Minimum direct gap, mean nearest-neighbour distance and density of crystals of four elements

We calculated the minimum direct gap, mean nearest-neighbour distance and density of 10 crystals of four elements. The method was optB88-vdW. The program was CP2K. The results are collected in the table below. The mean atomic mass is not a calculated result. It follows directly from the chemical formula.

```
crystal     structure  minimum direct gap (eV)  mean atomic mass (u)  mean nearest-neighbour distance (Å)  density (g/cm³)
K3NaS2O8        P-3m1                      5.6                  23.7                                 1.81            2.724
YSc2AlN4         Pmmm                      0.4                  32.7                                 2.19            4.680
ZrTiGe2O6         R3m                      2.8                  38.0                                 1.96            4.696
Al4SbAs2P          Cm                      1.1                  51.3                                 2.46            3.496
GaInCdO4          R3m                      0.5                  51.6                                 2.07            6.416
ZrHfSn2O8        Pmmm                      1.7                  52.9                                 2.09            6.918
Cs2PtCl3F3       Fmm2                      1.7                  69.4                                 2.41            4.603
Cs2InAgCl6      Fm-3m                      0.9                  70.1                                 2.81            3.961
W2Mo2Te5S3         Pm                      0.7                 107.8                                 2.56            7.360
GeBiSbTe4         R3m                      0.3                 130.5                                 3.05            6.374
```

The mean nearest-neighbour distance and the mean atomic mass tend to move together. Where the mean nearest-neighbour distance is larger, the mean atomic mass is usually higher too. A few crystals may not follow this. Be careful with this trend. For YSc2AlN4, the mean nearest-neighbour distance is 2.19 Å and the mean atomic mass is 32.7 u. For GaInCdO4, the mean nearest-neighbour distance is 2.07 Å and the mean atomic mass is 51.6 u. Here the larger mean nearest-neighbour distance comes with a mean atomic mass that is lower. Here is one more case that does not follow the tendency. It concerns Al4SbAs2P and ZrHfSn2O8. Al4SbAs2P has a larger mean nearest-neighbour distance than ZrHfSn2O8 (2.46 Å and 2.09 Å). But Al4SbAs2P has a lower mean atomic mass (51.3 u and 52.9 u). Let us start with the mean nearest-neighbour distance. GeBiSbTe4 has the largest mean nearest-neighbour distance in the table, at 3.05 Å. K3NaS2O8 has the smallest, at 1.81 Å.